**Band gap, electron affinity and ionisation energy, calculated for films that contain phosphorus**

The table lists the band gap, electron affinity and ionisation energy of 10 films that contain phosphorus, calculated with PBE+D3(BJ) in VASP 6.6.1. The crystal structures had been relaxed beforehand with PBE.

| crystal | crystal structure | film | band gap (eV) | electron affinity (eV) | ionisation energy (eV) |
|---|---|---|---|---|---|
| Al3PN2(110) | Cmc2_1 | 15.1 Å | 2.4 | 3.30 | 5.66 |
| AlInSbP(11-20) | P3m1 | 8.5 Å | 0.9 | 3.93 | 4.87 |
| In2AsP(11-20) | P3m1 | 10.7 Å | 1.0 | 4.17 | 5.13 |
| Al2InP2N(010) | – | 12 Å, N at the surface | 0.5 | 4.27 | 4.81 |
| Al2InAsP2(010) | – | 12 Å, As at the surface | 1.0 | 4.27 | 5.30 |
| Al2AsP(11-20) | R3m | 7.9 Å | 1.3 | 4.27 | 5.53 |
| AlGa2P3(010) | Imm2 | 17.5 Å | 1.1 | 4.34 | 5.48 |
| Al4InAs2P3(010) | Cm | 6.0 Å | 0.5 | 4.93 | 5.43 |
| ZnGeP2(110) | I-42d | 5.8 Å | 0.3 | 5.07 | 5.40 |
| Al4AsP3(11-20) | R3m | 5.9 Å | 0.4 | 5.11 | 5.49 |

On the whole, the electron affinity falls as the band gap rises. Compare Al2AsP(11-20) with AlInSbP(11-20): the band gap is 1.3 eV against 0.9 eV, so larger for Al2AsP(11-20), while the electron affinity of Al2AsP(11-20) is larger, 4.27 eV against 3.93 eV. Al4AsP3(11-20) has the largest electron affinity (5.11 eV), while Al3PN2(110) has the smallest electron affinity (3.30 eV).